Calculated effective electron mass, effective hole mass and band gap of crystals that contain aluminium

Below are 9 crystals that contain aluminium with their effective electron mass, effective hole mass and band gap. All values are calculated, with r2SCAN in VASP. The crystal structures come from an earlier relaxation with PBEsol.

```
crystal    structure  electron mass (mₑ)  hole mass (mₑ)  band gap (eV)
LaYAl2O6      P4/mmm               0.512            0.83           3.69
La2ScAlO6     P4/mmm               0.589            0.76           3.41
Al2HgS4       spinel               0.157            0.32           1.78
AlFe2BiO6         R3               1.780            1.41           1.31
Al4GaSb5          Cm               0.221            0.18           1.26
Ga3AlAs4         R3m               0.070            0.15           1.16
YScAl2N4      P4/mmm               0.340            0.33           0.89
Cs2AlInH6      Fm-3m               0.528            0.26           0.67
AlGaSbP          R3m               0.314            0.17           0.65
```

The band gap of LaYAl2O6, 3.69 eV, is the largest in the table, and that of AlGaSbP, 0.65 eV, is the smallest. As a rule, the effective hole mass and the band gap rise together in this table, though not in every case. The tendency does not hold for AlFe2BiO6 and La2ScAlO6. The effective hole mass of AlFe2BiO6 is larger (1.41 mₑ against 0.76 mₑ), but its band gap (1.31 eV) is smaller than that of La2ScAlO6 (3.41 eV). Compared with Al4GaSb5, YScAl2N4 is also out of line. Its effective hole mass is larger (0.33 mₑ against 0.18 mₑ), whereas its band gap is smaller (0.89 eV against 1.26 eV).